## Crystals of two elements and their calculated Young's modulus, elastic constant C12, maximum zone-centre phonon frequency without LO shift and elastic constant C11

The table lists the Young's modulus, elastic constant C12, maximum zone-centre phonon frequency without LO shift and elastic constant C11 of 9 crystals of two elements, as calculated with SevenNet-l3i5 in SevenNet 0.13.0.

| crystal | Young's modulus (GPa) | C12 (GPa) | max. phonon at Γ, no LO shift (cm⁻¹) | C11 (GPa) |
|---|---|---|---|---|
| FePt3 (Cu3Au type) | 276 | 252.37 | 188.59 | 400.8 |
| LaB6 (Pm-3m) | 219 | 80.95 | 1254.20 | 368.1 |
| Ni7Au (P4/mmm) | 177 | 129.47 | 255.92 | 285.3 |
| LaN (rock salt) | 123 | 109.09 | 131.66 | 162.4 |
| ErH2 (fluorite) | 114 | 76.05 | 1198.58 | 129.8 |
| Zr5Se4 (I4/m) | 83 | 55.38 | 206.09 | 92.7 |
| Cu5As (R32) | 68 | 118.13 | 220.81 | 160.1 |
| SiO2 (P4_12_12) | 66 | 2.91 | 1172.67 | 57.1 |
| Ge3Sb4 (P31c) | 17 | 19.53 | 185.44 | 30.6 |

The Young's modulus ranges from 17 GPa for Ge3Sb4 to 276 GPa for FePt3. The elastic constant C11 is mostly higher where the Young's modulus is higher. An exception is formed by ErH2 and Cu5As: the Young's modulus of ErH2 (114 GPa) is higher than that of Cu5As (68 GPa), yet its elastic constant C11 (129.8 GPa) is lower than that of Cu5As (160.1 GPa).